Computed band gaps of crystals that contain chlorine

For 8 crystals that contain chlorine, the band gaps listed in the table are results of calculations carried out with GPAW 26.7.0 at the PW91 level. Before these calculations, all structures were relaxed using PBE+D3(BJ). The column of mean atomic masses derives from the formulas and not from the calculations.

\begin{tabular}{lrrr}
\hline
crystal & structure & band gap (eV) & mean atomic mass (u) \\
\hline
MgCl2 & CdI2 type & 5.6 & 31.7 \\
TaInCl8 & P2 & 2.6 & 57.9 \\
LaTaCl8 & P2 & 2.1 & 60.3 \\
ScTaCl8 & P2 & 2.0 & 51.0 \\
YTaCl8 & P2 & 2.0 & 55.3 \\
LuTaCl8 & P2 & 1.9 & 64.0 \\
BiTeCl & P6\_3mc & 1.2 & 124.0 \\
ZrHfCl6 & P312 & 0.0 & 60.3 \\
\hline
\end{tabular}

Taken together, the entries show the band gap falling as the mean atomic mass grows in most cases, so that a higher mean atomic mass mostly goes with a smaller band gap. One departure from the trend concerns TaInCl8 and ScTaCl8. Although the mean atomic mass of TaInCl8 is higher, at 57.9 u compared with 51.0 u, its band gap is larger, 2.6 eV against 2.0 eV. The band gap spans the range from 0.0 eV for ZrHfCl6 to 5.6 eV for MgCl2.